# Computed elastic constant C33 and bulk modulus across crystals that contain copper

The values below are elastic constant C33 and bulk modulus of 13 crystals that contain copper, computed with PET-OMat-S as implemented in UPET 0.3.1. The mean atomic mass is not a calculated result but follows from the formula.

| crystal | mean atomic mass (u) | C33 (GPa) | bulk modulus (GPa) |
|---|---|---|---|
| LiCu2 (CdI2 type) | 44.7 | 152.02 | 84.8 |
| Cu4W (I4/m) | 87.6 | 227.18 | 169.6 |
| Cu4Ag3Pt (R3m) | 96.6 | 192.06 | 126.3 |
| TiCoCuAg (P4mm) | 69.6 | 128.56 | 125.3 |
| CdCuAgSiTe4 (I-4) | 102.8 | 54.17 | 42.5 |
| MnGaCu2Te4 (I-4) | 95.3 | 59.89 | 47.5 |
| CoCuAg2 (R3m) | 84.6 | 179.57 | 116.5 |
| Zn2InCuS4 (I-42m) | 54.7 | 91.53 | 67.5 |
| Ni2CuPt (P-6m2) | 94.0 | 299.92 | 193.4 |
| AlCuPt2 (P3m1) | 120.2 | 316.92 | 173.0 |
| Ni4CuAgSn2 (R-3m) | 80.5 | 230.66 | 140.3 |
| Cu2Au2SnSb (I4mm) | 126.9 | 132.33 | 88.7 |
| Cu5Pt2 (R-3m) | 101.1 | 261.79 | 169.6 |

The highest bulk modulus in the table belongs to Ni2CuPt (193.4 GPa), the lowest to CdCuAgSiTe4 (42.5 GPa). As a tendency, the bulk modulus grows with the elastic constant C33 across these crystals.

Compare LiCu2 and TiCoCuAg: the elastic constant C33 is 152.02 GPa for LiCu2 and 128.56 GPa for TiCoCuAg, yet the bulk modulus of LiCu2, 84.8 GPa, is lower than that of TiCoCuAg, 125.3 GPa. A mean bulk modulus of 165.6 GPa holds for the 4 crystals that contain platinum, and a mean of 98.1 GPa for all others.